Scandium vacancies and their maximum atomic spin moment, maximum shift of a host atom and outward shift of the neighbours

For 12 scandium vacancies, the table gives the maximum atomic spin moment, maximum shift of a host atom and outward shift of the neighbours. The calculations used PBEsol as implemented in VASP.

| crystal | crystal structure | defect | max. spin moment of an atom (μB) | max. shift of a host atom (Å) | mean outward shift of neighbours (Å) |
|---|---|---|---|---|---|
| ScAl2GaO6 | R3 | Sc vacancy, cell of 39 atoms | 0.38 | 0.20 | 0.15 |
| Sc3BiO6 | R3 | Sc vacancy (site 2 of 3), cell of 39 atoms | 0.15 | 0.41 | 0.21 |
| ScGaO3 | R32 | Sc vacancy, cell of 39 atoms | 0.43 | 0.40 | 0.21 |
| Sc2Si2O7 | C2/m | Sc vacancy, cell of 32 atoms | 0.42 | 0.70 | 0.39 |
| Sc2AlIn2N5 | Imm2 | Sc vacancy (site 2 of 2), cell of 29 atoms | 0.10 | 0.16 | 0.13 |
| ScZnInO4 | R3m | Sc vacancy, cell of 27 atoms | 0.43 | 0.40 | 0.17 |
| MgScGaO4 | R3m | Sc vacancy, cell of 27 atoms | 0.52 | 0.40 | 0.26 |
| ScGaN2 | P3m1 | Sc vacancy, cell of 35 atoms | 0.47 | 0.25 | 0.06 |
| Sc4In3N7 | R3m | Sc vacancy (site 3 of 4), cell of 41 atoms | 0.18 | 0.17 | 0.16 |
| ScInN2 | R-3m | Sc vacancy, −2% biaxial strain in the (0001) plane, cell of 27 atoms | 0.07 | 0.16 | 0.16 |
| Sc3In2N5 | R-3m | Sc vacancy (site 2 of 2), cell of 29 atoms | 0.18 | 0.17 | 0.16 |
| LaSc2BiO6 | R3 | Sc vacancy (site 2 of 2), cell of 29 atoms | 0.17 | 0.50 | 0.28 |

The 7 crystals that contain oxygen have a mean maximum shift of a host atom of 0.43 Å. The others have a mean of 0.18 Å. Crystals with a larger maximum shift of a host atom mostly have a larger outward shift of the neighbours as well. Compare the Sc vacancy in ScGaN2 and the Sc vacancy in ScInN2. The maximum shift of a host atom is 0.25 Å for the Sc vacancy in ScGaN2 and 0.16 Å for the Sc vacancy in ScInN2. The outward shift of the neighbours of the Sc vacancy in ScGaN2, 0.06 Å, is nevertheless smaller than that of the Sc vacancy in ScInN2, 0.16 Å.